# Crystals of space group P4/mmm: density of states near the Fermi level and mean nearest-neighbour distance

I calculated the density of states near the Fermi level and mean nearest-neighbour distance of 11 crystals of space group P4/mmm with PBE, using VASP, and collected the results in the table below. The column with the mean atomic mass comes from the formulas, not from the calculations.

```
crystal   DOS within 0.2 eV of the Fermi level (states/eV per atom)  mean atomic mass (u)  mean nearest-neighbour distance (Å)
La2InCu                                                         1.2                   114                                3.247
MnFePd2                                                         1.1                    81                                2.702
Ti4Co5Pt                                                        1.0                    68                                2.502
Ta6PdPt                                                         1.0                   173                                2.829
TiNb3Co4                                                        0.9                    70                                2.618
TiTaSiC                                                         0.4                    67                                2.340
Sc2PCl3                                                         0.3                    38                                2.544
SrMnNO2                                                         0.3                    38                                2.061
ZrHfSiC                                                         0.2                    77                                2.523
InPd5As                                                         0.2                   103                                2.618
Al5CuW2                                                         0.1                    71                                2.677
```

On the whole, a larger mean nearest-neighbour distance goes with a higher mean atomic mass in this table. Compare TiNb3Co4 with ZrHfSiC. With 2.618 Å against 2.523 Å, TiNb3Co4 has a larger mean nearest-neighbour distance, yet its mean atomic mass of 70 u is lower than the 77 u of ZrHfSiC. The mean nearest-neighbour distance is largest for La2InCu, at 3.247 Å, and smallest for SrMnNO2, at 2.061 Å.